## Crystals that contain aluminium, computed density and volume per atom

For 6 crystals that contain aluminium, density and volume per atom were computed. The method was PBE, and the program was the unnamed code. The table shows the results. No calculation is needed for the mean atomic mass. The formula gives it.

```
crystal	structure	density (g/cm³)	mean atomic mass (u)	volume per atom (Å³)
Al3H2	P-62m	1.9	16.6	14.70
Al5As	P-6m2	2.1	35.0	27.89
Al4Ga3	F-43m	2.8	45.3	27.27
AlB2	P6/mmm	3.1	16.2	8.59
Al2BN3	P3m1	3.2	17.8	9.14
Al3Pd2Si	P4/mmm	4.3	53.6	20.89
```

The volume per atom is largest for Al5As (27.89 Å³) and smallest for AlB2 (8.59 Å³). A larger volume per atom mostly goes with a higher mean atomic mass. Al5As and Al3Pd2Si break the trend. The volume per atom is larger for Al5As (27.89 Å³) than for Al3Pd2Si (20.89 Å³). The mean atomic mass is lower for Al5As (35.0 u) than for Al3Pd2Si (53.6 u).